The table lists the surface energy, work function and mean nearest-neighbour distance of 17 films that contain copper, calculated with PBEsol in GPAW 26.7.0.

| crystal | crystal structure | film | surface energy (J/m²) | work function (eV) | mean nearest-neighbour distance (Å) |
|---|---|---|---|---|---|
| CsCoCuS2(100) | I-4m2 | 3.8 Å | 0.4 | 4.039 | 2.3875 |
| Al3CuAg(11-20) | P3m1 | 4.2 Å | 1.0 | 4.444 | 2.5512 |
| Cu3Au2(001) | C2/m | 5.6 Å | 1.4 | 4.733 | 2.5033 |
| CuPt(10-10) | R-3m | 3.9 Å | 2.1 | 5.364 | 2.5306 |
| CeCu2Si2(100) | I4/mmm | 6.0 Å | 1.8 | 4.035 | 2.4813 |
| CuAu3Sn4(100) | C2/m | 5.4 Å | 1.0 | 4.565 | 2.6578 |
| Al4CuRu(100) | I422 | 8.9 Å | 1.8 | 4.338 | 2.5062 |
| SrNiCuAs2(100) | I-4m2 | 6.2 Å | 1.0 | 3.752 | 2.4948 |
| Al3NiCu(11-20) | P3m1 | 8.1 Å | 1.6 | 4.701 | 2.4058 |
| CuSe2(100) | Pnnm | 12.5 Å | 0.5 | 5.026 | 2.3870 |
| Al6CuRu2(100) | C2/m | 8.4 Å | 1.7 | 3.888 | 2.5599 |
| CdCuS2(11-20) | P3m1 | 3.8 Å | 0.4 | 5.836 | 2.2232 |
| Ga2Cu(110) | antifluorite | 4.1 Å | 1.0 | 4.487 | 2.5046 |
| AlCuAg(100) | I4mm | 4.7 Å | 1.5 | 4.285 | 2.5606 |
| CuPd3(100) | I4/mmm | 7.6 Å | 1.9 | 5.102 | 2.6411 |
| Al2Cu3(001) | C2/m | 15.5 Å | 1.6 | 4.468 | 2.4701 |
| LaGa3Cu(100) | I4mm | 6.4 Å | 1.3 | 3.908 | 2.5953 |

Of the crystals listed, CdCuS2(11-20) has the largest work function (5.836 eV) and SrNiCuAs2(100) the smallest (3.752 eV). For these crystals, the mean nearest-neighbour distance and the work function appear unrelated.